Crystals that contain zinc: formation energy, mean nearest-neighbour distance and elastic constant C44

For 7 crystals that contain zinc, we calculated formation energy, mean nearest-neighbour distance and elastic constant C44 with PBE+D3(BJ) in SIESTA. The results are in the table. The mean atomic mass is not a calculated result. It follows from the formula.

| crystal | structure | mean atomic mass (u) | formation energy (eV/atom) | mean nearest-neighbour distance (Å) | C44 (GPa) |
|---|---|---|---|---|---|
| MgZnO2 | I-42d | 30.4 | −2.06 | 1.962 | 71 |
| CaZn3O4 | P-43m | 37.5 | −1.93 | 2.027 | 28 |
| ZnSe | wurtzite | 72.2 | −0.58 | 2.472 | 23 |
| ZnHgS2 | P3m1 | 82.5 | −0.58 | 2.402 | 17 |
| MgZn3Te2S2 | P3m1 | 67.5 | −0.67 | 2.487 | 17 |
| MgZnCdHgTe4 | I-4 | 114.1 | −0.36 | 2.724 | 12 |
| ZnCdHgSe3 | P3m1 | 102.5 | −0.43 | 2.581 | 12 |

For the 3 crystals that contain mercury, the elastic constant C44 averages 14 GPa. The remaining crystals average 35 GPa. The elastic constant C44 and the mean nearest-neighbour distance mostly run against each other: a higher elastic constant C44 usually means a smaller mean nearest-neighbour distance. Not all crystals follow this. ZnSe has a higher elastic constant C44 than ZnHgS2, 23 GPa against 17 GPa. Its mean nearest-neighbour distance, 2.472 Å, is still larger than the 2.402 Å of ZnHgS2.